Values of basal-plane Drude plasma energy, c-axis product of resistivity and mean free path and density of states near the Fermi level for 10 crystals of space group I4/mmm are given below. They were calculated with the unnamed plane-wave code at the r2SCAN level. All structures had first been relaxed using PBEsol. The mean atomic mass is not a calculated result. It follows from the formula.

| crystal | mean atomic mass (u) | basal-plane Drude plasma energy (eV) | c-axis product of resistivity and mean free path (×10⁻¹⁶ Ω m²) | DOS within 0.2 eV of the Fermi level (states/eV per atom) |
|---|---|---|---|---|
| RbO2 | 39 | 1.527 | 7.447 | 1.859 |
| RbS2 | 50 | 1.954 | 9.705 | 1.081 |
| RbSe2 | 81 | 1.996 | 10.565 | 0.993 |
| RbN2 | 38 | 2.942 | 10.738 | 0.632 |
| HfF2 | 72 | 2.854 | 5.243 | 0.518 |
| BaPd2As2 | 100 | 4.398 | 10.962 | 0.423 |
| TaNi2 | 99 | 4.493 | 16.181 | 0.392 |
| Pd2BC2 | 50 | 5.467 | 17.047 | 0.352 |
| Sc2BC2 | 25 | 2.987 | 10.566 | 0.339 |
| HfH2 | 60 | 4.132 | 18.398 | 0.153 |

The c-axis product of resistivity and mean free path ranges from 5.243 ×10⁻¹⁶ Ω m² for HfF2 to 18.398 ×10⁻¹⁶ Ω m² for HfH2. Where the c-axis product of resistivity and mean free path is larger, the basal-plane Drude plasma energy is mostly higher too.

An exception: RbS2 has a larger c-axis product of resistivity and mean free path than HfF2 (9.705 ×10⁻¹⁶ Ω m² against 5.243 ×10⁻¹⁶ Ω m²), yet its basal-plane Drude plasma energy of 1.954 eV is lower than the 2.854 eV of HfF2. The same happens for HfH2 and TaNi2. Of the two, HfH2 has the larger c-axis product of resistivity and mean free path (18.398 ×10⁻¹⁶ Ω m² vs. 16.181 ×10⁻¹⁶ Ω m²). Its basal-plane Drude plasma energy is still lower (4.132 eV vs. 4.493 eV). The c-axis product of resistivity and mean free path grows at each step down the group in the series RbO2 7.447 ×10⁻¹⁶ Ω m², RbS2 9.705 ×10⁻¹⁶ Ω m², RbSe2 10.565 ×10⁻¹⁶ Ω m².